For 19 crystals that contain nickel, the table gives density of states near the Fermi level and formation energy. The values come from PBEsol calculations that I run in Quantum ESPRESSO. I include the mean atomic mass for comparison, but it comes straight from the formula, not from the calculations.

```
crystal      structure  DOS within 0.2 eV of the Fermi level (states/eV per atom)  mean atomic mass (u)  formation energy (eV/atom)
NiCu3Ru           I4mm                                                      1.002                    70                        0.17
NbNi              R-3m                                                      1.014                    76                        0.14
CoNi3           P4/mmm                                                      1.527                    59                        0.11
InNi              R-3m                                                      0.483                    87                        0.08
Ni2Cu2Ir          R-3m                                                      1.037                    87                        0.05
NiIr              R-3m                                                      1.511                   125                        0.03
MnCoNi5Cu         Pmmm                                                      1.061                    59                        0.00
MnFeNi6          Fm-3m                                                      0.746                    58                       -0.10
Al6Ni             R-3m                                                      0.392                    32                       -0.13
MnFe2Ni2Pt3       Pmm2                                                      0.916                   109                       -0.16
Mg2ZnNiSn2         R3m                                                      0.377                    68                       -0.23
NiPtGe        P6_3/mmc                                                      0.602                   109                       -0.27
ZnNiPd2         P4/mmm                                                      0.782                    84                       -0.28
Ta2NiPtSi4          Pm                                                      0.505                    91                       -0.49
CoNiIrSi6         P3m1                                                      0.230                    53                       -0.52
NiSi              Pmmn                                                      0.272                    43                       -0.53
CoNiIrSi6         I4mm                                                      0.282                    53                       -0.53
LaNiBN          P4/nmm                                                      0.418                    56                       -1.03
La3Ni2B2N3      I4/mmm                                                      0.379                    60                       -1.12
```

CoNiIrSi6 (P3m1) has the lowest density of states near the Fermi level, 0.230 states/eV per atom, and CoNi3 the highest, 1.527 states/eV per atom. Crystals with a higher formation energy mostly have a higher density of states near the Fermi level as well, though not without exception. Compare InNi with MnFe2Ni2Pt3. The formation energy is 0.08 eV/atom for InNi and -0.16 eV/atom for MnFe2Ni2Pt3. The density of states near the Fermi level is 0.483 states/eV per atom and 0.916 states/eV per atom. So InNi has the higher formation energy and yet the lower density of states near the Fermi level. One more counterexample involves NiIr and NiCu3Ru. For NiIr the formation energy is 0.03 eV/atom, and for NiCu3Ru it is 0.17 eV/atom, so NiCu3Ru has the higher formation energy, but the density of states near the Fermi level of NiCu3Ru (1.002 states/eV per atom) is lower than that of NiIr (1.511 states/eV per atom). The mean density of states near the Fermi level is 0.322 states/eV per atom among the crystals that contain silicon (there are 4) and 0.816 states/eV per atom among the others.